Results for crystals of two elements: Fermi velocity and density of states near the Fermi level

We calculated Fermi velocity and density of states near the Fermi level for 14 crystals of two elements. The runs used r2SCAN+SOC in VASP 6.6.1. Results are in the table. Before these calculations, the structures were relaxed with PBEsol. Mean atomic mass comes from the chemical formula, not from the calculations.

| crystal | structure | mean Fermi velocity (×10⁵ m/s) | DOS within 0.2 eV of the Fermi level (states/eV per atom) | mean atomic mass (u) |
|---|---|---|---|---|
| ZnAu | CsCl type | 14.9 | 0.22 | 131.2 |
| Si2Sn | I4/mmm | 13.1 | 0.44 | 58.3 |
| Si2Sn | antifluorite | 12.0 | 0.53 | 58.3 |
| LiBi | P4/mmm | 11.9 | 0.31 | 108.0 |
| Si2Sn | P6/mmm | 11.6 | 0.51 | 58.3 |
| Ga2Pt | antifluorite | 10.9 | 0.35 | 111.5 |
| Cd2Pt | antifluorite | 10.6 | 0.30 | 140.0 |
| PtGe | zinc blende | 9.3 | 0.42 | 133.9 |
| LuAu | CsCl type | 7.4 | 0.46 | 186.0 |
| AgMo3 | P4/mmm | 5.9 | 0.70 | 98.9 |
| AgIr3 | P4/mmm | 4.9 | 0.70 | 171.1 |
| LuMg | CsCl type | 4.3 | 0.94 | 99.6 |
| TaGe | zinc blende | 4.1 | 0.71 | 126.8 |
| PdIr | R-3m | 3.9 | 1.17 | 149.3 |

Crystals with a higher density of states near the Fermi level mostly have a lower Fermi velocity. An exception: Si2Sn (I4/mmm) has a higher density of states near the Fermi level than Cd2Pt (0.44 states/eV per atom, 0.30 states/eV per atom), but a higher Fermi velocity (13.1 ×10⁵ m/s, 10.6 ×10⁵ m/s). The density of states near the Fermi level of PdIr is the highest in the set (1.17 states/eV per atom). The density of states near the Fermi level of ZnAu is the lowest (0.22 states/eV per atom). Mean density of states near the Fermi level: 0.36 states/eV per atom for the 3 crystals that contain platinum, 0.61 states/eV per atom for the rest.